The table below lists 16 crystals of four elements with their volume per atom and density of states near the Fermi level, all of them calculated with vdW-DF-cx in SIESTA.

| crystal | structure | volume per atom (Å³) | DOS within 0.2 eV of the Fermi level (states/eV per atom) |
|---|---|---|---|
| Mg2HfGeSe6 | R3 | 23.9 | 0.16 |
| NiPt3Si2Ge2 | Pm | 15.2 | 0.29 |
| TiTaPb2O6 | P4/mmm | 12.8 | 0.29 |
| ZrNbCN | P4/mmm | 11.6 | 0.36 |
| HfTi2CN2 | I4/mmm | 10.5 | 0.37 |
| In2Au3SnBi3 | P3m1 | 26.8 | 0.41 |
| NbMoSnSe6 | P3m1 | 22.7 | 0.44 |
| CoPb2TeSe2 | P3m1 | 24.5 | 0.45 |
| ZrHf2NbSi4 | Pmmm | 17.1 | 0.51 |
| KLaIrO4 | I4mm | 13.8 | 0.53 |
| HfMoTe2S2 | P-6m2 | 21.9 | 0.55 |
| Ti2CoPtSi4 | Pm | 14.2 | 0.55 |
| ZrMoTe2S2 | P-6m2 | 22.2 | 0.58 |
| KScRu2O6 | P4/mmm | 11.5 | 0.61 |
| PtMoTe2Se2 | Pm | 23.7 | 0.70 |
| TaMoTe2S2 | P-6m2 | 21.5 | 0.77 |

TaMoTe2S2 comes out with the highest density of states near the Fermi level in the table, 0.77 states/eV per atom, while Mg2HfGeSe6 has the lowest, 0.16 states/eV per atom. Knowing the volume per atom of a crystal here doesn't tell you much about its density of states near the Fermi level, since the two aren't related in any obvious way. If you split the table, the 5 crystals that contain tellurium come to a mean density of states near the Fermi level of 0.61 states/eV per atom, and the rest to 0.41 states/eV per atom.